Listed below are 11 films that contain zirconium with their mean nearest-neighbour distance and surface energy. All values were calculated with PET-MAD-S 1.6 in UPET 0.3.1.

| crystal | crystal structure | film | mean nearest-neighbour distance (Å) | surface energy (J/m²) |
|---|---|---|---|---|
| ZrTiO4(001) | C2/m | 6.5 Å | 1.885 | 1.274 |
| ZrV2N3(10-10) | P-3m1 | 10.5 Å | 1.987 | 2.143 |
| ZrTi4N5(100) | C2/m | 8.8 Å | 2.016 | 2.793 |
| ZrWC(11-20) | P3m1 | 6.3 Å | 2.097 | 2.968 |
| Zr3NbC4(11-20) | R-3m | 8.2 Å | 2.214 | 3.441 |
| ZrN(001) | rock salt | 4.6 Å | 2.253 | 1.630 |
| ZrP2(010) | Pnma | 5.2 Å | 2.331 | 1.215 |
| ZrRuP(010) | Pnma | 7.7 Å | 2.465 | 2.454 |
| Zr3Si(100) | P4_2/n | 10.9 Å | 2.743 | 1.971 |
| ZrAu2(110) | I4/mmm | 12.5 Å | 2.889 | 1.346 |
| ZrHf(11-20) | WC type | 9.5 Å | 3.077 | 1.974 |

No clear relation between the surface energy and the mean nearest-neighbour distance can be seen in this table. The largest mean nearest-neighbour distance in the table is found for ZrHf(11-20) (3.077 Å), and the smallest for ZrTiO4(001) (1.885 Å).